### Maximum atomic spin moment, distance to the site's neighbours, change in volume per atom and maximum gap near the Fermi level of point defects in crystals that contain oxygen

I calculated the maximum atomic spin moment, distance to the site's neighbours, change in volume per atom and maximum gap near the Fermi level of 8 point defects in crystals that contain oxygen with PBE, using VASP, and collected the results in the following table.

\begin{tabular}{lrrrrrr}
\hline
crystal & crystal structure & defect & max. spin moment of an atom (μB) & mean distance to neighbours (Å) & change in volume (\%) & max. gap near the Fermi level (eV) \\
\hline
GaFe3O6 & R3 & Pb-doped, cell of 40 atoms & 3.8 & 2.262 & 3.402 & 0.35 \\
ScGaIn2O6 & R3 & Sr-doped, cell of 40 atoms & 0.1 & 2.446 & 2.360 & 1.98 \\
Li2ZrTeO6 & R3 & Nb-doped, cell of 40 atoms & 0.1 & 1.998 & 0.628 & 2.76 \\
LiBiO3 & R-3c & 16.7\% N & 0.6 & 2.175 & 2.201 & 1.78 \\
ZnSnO3 & R32 & 12.5\% Ag & 0.4 & 2.222 & 1.590 & 0.53 \\
LaClO & P4/nmm & N-doped, cell of 24 atoms & 0.5 & 2.433 & 0.784 & 2.89 \\
MnCO3 & R-3c & Fe-doped, cell of 40 atoms & 4.5 & 2.170 & -0.744 & 1.18 \\
HfO2 & P2\_1/c & 12.5\% Nb & 0.7 & 2.138 & -0.440 & 3.00 \\
\hline
\end{tabular}

When the crystals were compared, those with a larger change in volume per atom mostly also had a larger distance to the site's neighbours. Nb-doped Li2ZrTeO6 and Fe-doped MnCO3 went against this. With 0.628 %, Nb-doped Li2ZrTeO6 had a larger change in volume per atom than Fe-doped MnCO3, which had -0.744 %. Even so, the distance to the site's neighbours of Nb-doped Li2ZrTeO6, 1.998 Å, was smaller than that of Fe-doped MnCO3, 2.170 Å. LiBiO3 with 16.7% N and N-doped LaClO likewise went against the tendency. In our results LiBiO3 with 16.7% N showed the larger change in volume per atom (2.201 % versus 0.784 %) together with a smaller distance to the site's neighbours (2.175 Å versus 2.433 Å). Sr-doped ScGaIn2O6 had the largest distance to the site's neighbours of all the crystals, 2.446 Å, whereas the distance to the site's neighbours of Nb-doped Li2ZrTeO6 was the smallest, 1.998 Å.